Calculations with PBEsol, performed in VASP, provide the mean nearest-neighbour distance, formation energy and density of the 13 crystals that contain lanthanum tabulated below.

| crystal | structure | mean nearest-neighbour distance (Å) | formation energy (eV/atom) | density (g/cm³) |
|---|---|---|---|---|
| La2Hf2O7 | Fd-3m | 2.142 | -3.697 | 8.13 |
| La2ZrTiO7 | Cmc2_1 | 2.036 | -3.498 | 5.90 |
| KLaTaFeO6 | F-43m | 2.136 | -2.524 | 6.88 |
| SrLa2Cu2O6 | I4/mmm | 2.116 | -2.379 | 6.78 |
| La2Br3Cl3 | Pm | 2.968 | -2.349 | 4.65 |
| LaVPb2O6 | Pmm2 | 2.017 | -2.140 | 7.08 |
| CsLaSn2O6 | I-42m | 2.208 | -2.094 | 7.22 |
| Ba2Na3LaO6 | P4/mmm | 2.302 | -1.854 | 4.49 |
| KLaSnBiO6 | F-43m | 2.230 | -1.852 | 6.83 |
| LaFeAs2O6 | R3m | 1.878 | -1.732 | 4.39 |
| La2AlPt3 | R-3m | 2.796 | -1.062 | 12.71 |
| La2AlSi | Amm2 | 2.857 | -0.579 | 5.27 |
| La6MgIn | P4/mmm | 3.514 | -0.173 | 6.48 |

Knowledge of the formation energy of a crystal in this table gives little indication of its density. The highest density in the table belongs to La2AlPt3 (12.71 g/cm³), whereas the lowest density is found for LaFeAs2O6 (4.39 g/cm³).